# Maximum gap near the Fermi level and maximum atomic spin moment of point defects in crystals that contain oxygen: calculated values

Below are calculated values of maximum gap near the Fermi level and maximum atomic spin moment for 10 point defects in crystals that contain oxygen. All calculations used RPBE in SIESTA. The geometries used here come from an earlier relaxation with PBEsol.

```
crystal    crystal structure                                      defect  max. gap near the Fermi level (eV)  max. spin moment of an atom (μB)
Li2TaNbO6                 R3                  Hf-doped, cell of 40 atoms                                3.43                               0.1
YTaO4                   P2/c           Li interstitial, cell of 25 atoms                                4.08                               0.3
La2SiO5               P2_1/c                  Sb-doped, cell of 32 atoms                                2.23                               0.3
MgZnGeO4                Imma                Mg vacancy, cell of 27 atoms                                2.28                               0.4
ZrO2                P4_2/nmc                   P-doped, cell of 24 atoms                                1.45                               0.4
Al2O3                   R-3c            H interstitial, cell of 41 atoms                                2.50                               0.4
Al3InO6                   Cm  Al vacancy (site 1 of 3), cell of 29 atoms                                2.74                               0.7
HfTi3O8                P-4m2                Hf vacancy, cell of 47 atoms                                1.71                               0.7
NaV3O8                P2_1/m   O vacancy (site 6 of 8), cell of 47 atoms                                1.60                               0.9
NiO                     R-3m            F interstitial, cell of 29 atoms                                0.22                               1.4
```

The maximum atomic spin moment is largest for the F interstitial in NiO, at 1.4 μB, and smallest for Hf-doped Li2TaNbO6, at 0.1 μB. Most crystals with a larger maximum gap near the Fermi level show a smaller maximum atomic spin moment. The tendency does not hold for the Al vacancy in Al3InO6 and Sb-doped La2SiO5. Although the Al vacancy in Al3InO6 has the larger maximum gap near the Fermi level, 2.74 eV against 2.23 eV, its maximum atomic spin moment of 0.7 μB is larger than the 0.3 μB of Sb-doped La2SiO5. The comparison of the Hf vacancy in HfTi3O8 with P-doped ZrO2 gives another exception. The values of maximum gap near the Fermi level are 1.71 eV for the Hf vacancy in HfTi3O8 and 1.45 eV for P-doped ZrO2, and those of maximum atomic spin moment are 0.7 μB and 0.4 μB. The maximum gap near the Fermi level of the Hf vacancy in HfTi3O8 is thus larger, while its maximum atomic spin moment is larger.